Values of band gap and mean nearest-neighbour distance for 9 crystals that contain aluminium are given below. They were computed with SIESTA using PBEsol+U.

```
crystal             band gap (eV)  mean nearest-neighbour distance (Å)
AlNiF5 (Immm)                4.25                                1.819
AlGaCu2O4 (P-3m1)            1.49                                1.886
ScAlCu2O4 (P-3m1)            2.05                                1.892
AlInCu2O4 (P-3m1)            0.78                                1.909
AlIn2Cu3O6 (P-3m1)           0.58                                1.915
CaTiAl2O6 (I-42m)            1.59                                1.938
SrTiAl2O6 (I-42m)            1.63                                1.965
TiAl2PbO6 (I-42m)            0.96                                1.979
BaTiAl2O6 (I-42m)            1.70                                2.002
```

Mean nearest-neighbour distance ranges from 1.819 Å for AlNiF5 to 2.002 Å for BaTiAl2O6. No clear dependence of band gap on mean nearest-neighbour distance is apparent in these data. Mean nearest-neighbour distance increases at every step down the group in the series CaTiAl2O6 1.938 Å, SrTiAl2O6 1.965 Å, BaTiAl2O6 2.002 Å.

The data say nothing about whether the crystals can be prepared. Some of them are purely hypothetical.